Crystals of four elements: shear modulus and minimum optical phonon frequency

What follows are calculated shear modulus and minimum optical phonon frequency for 9 crystals of four elements. I did the calculations in VASP 6.6.1 at the PBEsol level.

| crystal | structure | shear modulus (GPa) | min. optical phonon at Γ (cm⁻¹) |
|---|---|---|---|
| ScAg2SbS4 | P2/m | 21 | 26.63 |
| MgZnCd2O4 | R3m | 26 | 35.02 |
| AlGaIn2O4 | P-3m1 | 85 | 43.68 |
| Ti2SnPbO6 | P4mm | 40 | 76.15 |
| ZrNb2CN2 | Immm | 154 | 79.61 |
| ZrNbNO3 | P2_1 | 104 | 132.77 |
| LuAlIn2O6 | R3 | 77 | 132.89 |
| GaBPN | P3m1 | 120 | 156.42 |
| Ti2NbC2N | I4mm | 209 | 210.26 |

- Of all the crystals here, Ti2NbC2N has the highest minimum optical phonon frequency, 210.26 cm⁻¹, and ScAg2SbS4 the lowest minimum optical phonon frequency, 26.63 cm⁻¹.
- As far as I can see, minimum optical phonon frequency and shear modulus tend to rise together here.
- An exception I noticed is LuAlIn2O6: its minimum optical phonon frequency of 132.89 cm⁻¹ is above the 79.61 cm⁻¹ of ZrNb2CN2, but its shear modulus, 77 GPa, is lower than the 154 GPa I get for ZrNb2CN2.
- I averaged the minimum optical phonon frequency separately: 144.76 cm⁻¹ for the 4 crystals that contain nitrogen, and 62.87 cm⁻¹ for the rest.